## Point defects in crystals that contain sulfur: computed gap between filled and empty levels and outward shift of the neighbours

The following table holds the gap between filled and empty levels and outward shift of the neighbours of 7 point defects in crystals that contain sulfur. All values come from calculations with PBEsol in Quantum ESPRESSO.

| crystal | crystal structure | defect | gap between filled and empty levels (eV) | mean outward shift of neighbours (Å) |
|---|---|---|---|---|
| ZnCd3S4 | Cm | Zn-on-Cd antisite (site 1 of 3), cell of 32 atoms | 1.188 | -0.15 |
| CrCuS2 | R3m | Cu vacancy, cell of 27 atoms | 0.000 | 0.00 |
| CrAgS2 | R3m | Ag vacancy, cell of 27 atoms | 0.000 | 0.01 |
| Pb6SeS5 | P2/m | Se-on-S antisite (site 3 of 3), cell of 24 atoms | 0.135 | 0.05 |
| CaSO4 | P6_222 | Ca vacancy, cell of 35 atoms | 0.000 | 0.07 |
| Zn2SeS | P3m1 | Se-on-S antisite, cell of 36 atoms | 1.494 | 0.09 |
| HgS | wurtzite | Hg-on-S antisite, cell of 36 atoms | 0.062 | 0.26 |

For these crystals, knowing the outward shift of the neighbours tells us little about the gap between filled and empty levels.